Crystals that contain sulfur: computed volume per atom and band gap

We calculated volume per atom and band gap for 8 crystals that contain sulfur with optB88-vdW in SIESTA 5.4.2, and the results are collected in the table below. Unlike the other columns, mean atomic mass follows from the chemical formula alone.

| crystal | mean atomic mass (u) | volume per atom (Å³) | band gap (eV) |
|---|---|---|---|
| SiS2 (Ibam) | 30.7 | 24.134 | 2.3 |
| Zn2SeS (F-43m) | 60.4 | 21.543 | 1.5 |
| AlBiS3 (R3c) | 66.4 | 22.182 | 1.3 |
| W2Se3S (Pmn2_1) | 106.1 | 20.816 | 1.0 |
| MoS2 (P6_3/mmc) | 53.4 | 18.346 | 0.9 |
| Co2SeSO (P-6m2) | 49.0 | 13.675 | 0.0 |
| NiCu3Se2S2 (Cmm2) | 58.9 | 19.122 | 0.0 |
| MnCu3Se2S2 (Cmm2) | 58.5 | 20.622 | 0.0 |

Sorting by band gap mostly sorts by volume per atom as well: crystals with a larger band gap generally show a larger volume per atom. Compare MoS2 with MnCu3Se2S2: MoS2 has the larger band gap, 0.9 eV against 0.0 eV, and still its volume per atom is smaller, 18.346 Å³ against 20.622 Å³. Averaged over the 5 crystals that contain selenium, the band gap is 0.5 eV. The others average 1.5 eV.